### Comparing crystals of space group P6_3mc by minimum optical phonon frequency, lattice parameter a and maximum zone-centre phonon frequency without LO shift

For 8 crystals of space group P6_3mc, we calculated the minimum optical phonon frequency, lattice parameter a and maximum zone-centre phonon frequency without LO shift with rev-vdW-DF2, using CP2K, and gathered the results in the table.

| crystal | min. optical phonon at Γ (cm⁻¹) | a (Å) | max. phonon at Γ, no LO shift (cm⁻¹) |
|---|---|---|---|
| WS2 | 24.88 | 3.20 | 381.2 |
| WSeS | 18.98 | 3.24 | 409.5 |
| MoSeS | 28.31 | 3.25 | 428.0 |
| SnS2 | 31.67 | 3.74 | 336.8 |
| ZrTeSe | 16.16 | 3.82 | 238.5 |
| KSnP | 40.85 | 4.07 | 301.1 |
| KSnAs | 37.66 | 4.21 | 208.9 |
| KSnSb | 33.36 | 4.48 | 169.1 |

Crystals with a higher maximum zone-centre phonon frequency without LO shift tend to have a smaller lattice parameter a, though not in every case. Not every crystal fits. MoSeS has a maximum zone-centre phonon frequency without LO shift of 428.0 cm⁻¹ and WS2 one of 381.2 cm⁻¹, so the maximum zone-centre phonon frequency without LO shift of MoSeS is higher. Yet the lattice parameter a of MoSeS is larger: 3.25 Å against 3.20 Å. In KSnP 4.07 Å, KSnAs 4.21 Å, KSnSb 4.48 Å, one element moves down its group while the rest stay the same, and each step raises the lattice parameter a. On average, the lattice parameter a is 4.25 Å for the 3 crystals that contain potassium and 3.45 Å for the others.